## Table: minimum optical phonon frequency and lattice parameter c of crystals of space group F222 that contain tungsten

Using UPET 0.3.1 at the PET-OMat-S level, we calculated the minimum optical phonon frequency and lattice parameter c of 6 crystals of space group F222 that contain tungsten. The values are listed below.

\begin{tabular}{lrr}
\hline
crystal & min. optical phonon at Γ (cm⁻¹) & c (Å) \\
\hline
NiWSi4 & -123 & 8.751 \\
TiAl4W & 25 & 9.076 \\
TiWSi2Ge2 & 105 & 8.688 \\
ZrWSi4 & 149 & 8.714 \\
NbWSi4 & 166 & 8.645 \\
TiWSi4 & 170 & 8.513 \\
\hline
\end{tabular}

- At the top of the range for lattice parameter c is TiAl4W, with 9.076 Å. At the bottom is TiWSi4, with 8.513 Å.
- Crystals with a larger lattice parameter c tend to have a lower minimum optical phonon frequency, although the trend is not perfect.
- The trend does not hold everywhere. Compare TiAl4W and NiWSi4, with a lattice parameter c of 9.076 Å and 8.751 Å respectively. Although TiAl4W has the larger lattice parameter c, its minimum optical phonon frequency of 25 cm⁻¹ is higher than the −123 cm⁻¹ found for NiWSi4.

The phonon table lists imaginary frequencies as negative numbers. If you find one, the structure as it stands is not stable.